This page gathers volume per atom and density for 19 crystals of space group P4/mmm. None of these numbers are measured. They come from PET-OMAD-S calculations run in UPET 0.3.1. We list the mean atomic mass for reference. It is obtained from the formula alone.

```json
[
  {"crystal": "LiCu", "mean atomic mass (u)": 35.2, "volume per atom (Å³)": 12.33, "density (g/cm³)": 4.75},
  {"crystal": "Cs2CuAsBr6", "mean atomic mass (u)": 88.4, "volume per atom (Å³)": 29.73, "density (g/cm³)": 4.94},
  {"crystal": "ZrTiH4", "mean atomic mass (u)": 23.9, "volume per atom (Å³)": 8.00, "density (g/cm³)": 4.95},
  {"crystal": "TiNbH4", "mean atomic mass (u)": 24.1, "volume per atom (Å³)": 7.28, "density (g/cm³)": 5.50},
  {"crystal": "SrSnTe2", "mean atomic mass (u)": 115.4, "volume per atom (Å³)": 33.71, "density (g/cm³)": 5.68},
  {"crystal": "Sr2TiSnO6", "mean atomic mass (u)": 43.8, "volume per atom (Å³)": 12.59, "density (g/cm³)": 5.78},
  {"crystal": "KCu4Se3", "mean atomic mass (u)": 66.3, "volume per atom (Å³)": 18.83, "density (g/cm³)": 5.84},
  {"crystal": "Sn4Se3S", "mean atomic mass (u)": 93.0, "volume per atom (Å³)": 25.66, "density (g/cm³)": 6.02},
  {"crystal": "LaYN2", "mean atomic mass (u)": 64.0, "volume per atom (Å³)": 16.39, "density (g/cm³)": 6.48},
  {"crystal": "Li2GaPb", "mean atomic mass (u)": 72.7, "volume per atom (Å³)": 18.50, "density (g/cm³)": 6.53},
  {"crystal": "ScInN2", "mean atomic mass (u)": 46.9, "volume per atom (Å³)": 11.91, "density (g/cm³)": 6.54},
  {"crystal": "BaSr2Sn3O9", "mean atomic mass (u)": 54.2, "volume per atom (Å³)": 13.59, "density (g/cm³)": 6.62},
  {"crystal": "Ba2GaSbO6", "mean atomic mass (u)": 56.2, "volume per atom (Å³)": 13.26, "density (g/cm³)": 7.04},
  {"crystal": "LiAuSe", "mean atomic mass (u)": 94.3, "volume per atom (Å³)": 21.77, "density (g/cm³)": 7.19},
  {"crystal": "HfTaC2", "mean atomic mass (u)": 95.9, "volume per atom (Å³)": 11.50, "density (g/cm³)": 13.84},
  {"crystal": "HfTaCN", "mean atomic mass (u)": 96.4, "volume per atom (Å³)": 11.18, "density (g/cm³)": 14.31},
  {"crystal": "TaPd", "mean atomic mass (u)": 143.7, "volume per atom (Å³)": 15.74, "density (g/cm³)": 15.16},
  {"crystal": "NiPt2Ru", "mean atomic mass (u)": 137.5, "volume per atom (Å³)": 13.51, "density (g/cm³)": 16.90},
  {"crystal": "RhIr", "mean atomic mass (u)": 147.6, "volume per atom (Å³)": 13.77, "density (g/cm³)": 17.80}
]
```

Among these crystals, RhIr has the highest density (17.80 g/cm³) and LiCu the lowest (4.75 g/cm³). If you compare pairs of crystals, the one with the higher mean atomic mass mostly also has the higher density. Compare SrSnTe2 with Ba2GaSbO6: SrSnTe2 has a higher mean atomic mass (115.4 u versus 56.2 u), and still its density of 5.68 g/cm³ is lower than the 7.04 g/cm³ of Ba2GaSbO6. Density is mean atomic mass over volume per atom, so heavier atoms can be outweighed by a larger volume. That is what happens for SrSnTe2: its volume per atom is 33.71 Å³, against 13.26 Å³ for Ba2GaSbO6, and this makes it the less dense crystal. Another exception is Cs2CuAsBr6: it has a higher mean atomic mass than ScInN2 (88.4 u versus 46.9 u), but its density is lower (4.94 g/cm³ versus 6.54 g/cm³). Why is Cs2CuAsBr6 less dense than ScInN2 when its atoms are heavier? The answer lies entirely in the volume. Each atom in Cs2CuAsBr6 takes up 29.73 Å³, in ScInN2 only 11.91 Å³. LiAuSe and HfTaC2 almost match in mean atomic mass, at 94.3 u and 95.9 u, but differ clearly in density, at 7.19 g/cm³ and 13.84 g/cm³.

Calculations of this kind do not tell us whether all of these crystals can actually be made. Some of them exist only on paper.